**A look at formation energy and density in crystals that contain aluminium**

Calculations with PBEsol, run in VASP 6.6.1, supplied the formation energy and density of the 9 crystals that contain aluminium collected in the table below. One column stands apart: the mean atomic mass is read off the formula, not obtained from the calculations.

| crystal | formation energy (eV/atom) | mean atomic mass (u) | density (g/cm³) |
|---|---|---|---|
| AlNO4 (P2_1) | -1.113 | 17.5 | 2.62 |
| AlF3 (R-3c) | -3.583 | 21.0 | 3.16 |
| Al2B3SbN4 (Cm) | -0.578 | 26.4 | 4.32 |
| Al5InSbN5 (P3m1) | -0.927 | 36.8 | 4.57 |
| AlMo2N3 (R32) | -0.672 | 43.5 | 7.64 |
| Al2Ga3Sb3As2 (Imm2) | -0.183 | 77.8 | 4.91 |
| BaAlAg2 (R-3m) | -0.236 | 95.0 | 6.06 |
| AlGaAuSb3 (Imm2) | 0.010 | 109.8 | 6.35 |
| Zr2AlBiTe2 (P-4m2) | -0.694 | 112.3 | 8.05 |

There is a general trend linking the two properties. Crystals whose formation energy is higher mostly have a mean atomic mass that is higher too. Not every crystal follows suit. Although Al2Ga3Sb3As2 exceeds Zr2AlBiTe2 in formation energy, with -0.183 eV/atom against -0.694 eV/atom, its mean atomic mass of 77.8 u is lower than that of Zr2AlBiTe2, which is 112.3 u. The highest formation energy in the table belongs to AlGaAuSb3, at 0.010 eV/atom, while AlF3 sits at the other end with -3.583 eV/atom.